**Table of band gap, effective hole mass, volume per atom and lattice parameter b for crystals of space group P-1**

Here we list 7 crystals of space group P-1 together with their band gap, effective hole mass, volume per atom and lattice parameter b. The values are results of PBEsol calculations that we run in CP2K.

| crystal | band gap (eV) | hole mass (mₑ) | volume per atom (Å³) | b (Å) |
|---|---|---|---|---|
| TiSi2GeO8 | 1.639 | 1.50 | 9.0 | 5.1770 |
| SiGe2SnO8 | 1.236 | 1.43 | 9.9 | 5.3465 |
| Zn2PHO5 | 3.150 | 2.80 | 10.9 | 5.6926 |
| BiSbP2O10 | 1.179 | 2.86 | 13.5 | 5.5313 |
| LaMnFeIr2As12 | 0.332 | 0.13 | 17.8 | 7.3198 |
| Zn2PHS5 | 2.091 | 1.09 | 19.8 | 7.0543 |
| Zn2PHSe5 | 1.368 | 0.60 | 24.0 | 7.8788 |

The table places Zn2PHSe5 at one end of the volume per atom range, with 24.0 Å³, and TiSi2GeO8 at the other, with 9.0 Å³. Most crystals that have a larger lattice parameter b also show a larger volume per atom.

The tendency does not hold for Zn2PHO5 and BiSbP2O10. With 5.6926 Å against 5.5313 Å, Zn2PHO5 has the larger lattice parameter b, yet its volume per atom (10.9 Å³) is smaller than that of BiSbP2O10 (13.5 Å³). Along Zn2PHO5 10.9 Å³, Zn2PHS5 19.8 Å³, Zn2PHSe5 24.0 Å³, where one element moves down its group, the volume per atom rises step by step. The 4 crystals that contain oxygen have a mean volume per atom of 10.8 Å³, the others one of 20.5 Å³.